The mean nearest-neighbour distance and density of states near the Fermi level of films that contain silicon

The table below lists the mean nearest-neighbour distance and density of states near the Fermi level of 9 films that contain silicon, all of which were calculated with PBEsol in VASP.

```
crystal         crystal structure                    film  mean nearest-neighbour distance (Å)  DOS within 0.2 eV of the Fermi level (states/eV per atom)
TiTaSi3Ge(100)                 C2                   6.3 Å                                2.562                                                      0.582
WMo2Si6(001)                 Immm                   9.6 Å                                2.552                                                      0.493
WMoSi4(100)                     –  8 Å, Si at the surface                                2.533                                                      0.564
HfSi2(100)                   Fddd                   3.8 Å                                2.515                                                      0.525
TiVSi(001)                      –   7 Å, V at the surface                                2.509                                                      1.248
HfTiSi2(010)               Pmn2_1                  13.3 Å                                2.489                                                      0.509
Pd4SiGe(100)                 C2/m                  13.2 Å                                2.434                                                      0.279
Ni3Cu2Si4(111)                  –  9 Å, Cu at the surface                                2.242                                                      0.413
SiC(100)                     Ama2                   4.3 Å                                1.738                                                      0.237
```

On the whole, crystals with a higher density of states near the Fermi level also tend to have a larger mean nearest-neighbour distance, although the trend is not without exceptions. Against this trend, TiVSi(001) combines a higher density of states near the Fermi level than WMo2Si6(001) (1.248 states/eV per atom versus 0.493 states/eV per atom) with a mean nearest-neighbour distance that is smaller (2.509 Å versus 2.552 Å). The largest mean nearest-neighbour distance in the table belongs to TiTaSi3Ge(100) (2.562 Å), and the smallest to SiC(100) (1.738 Å).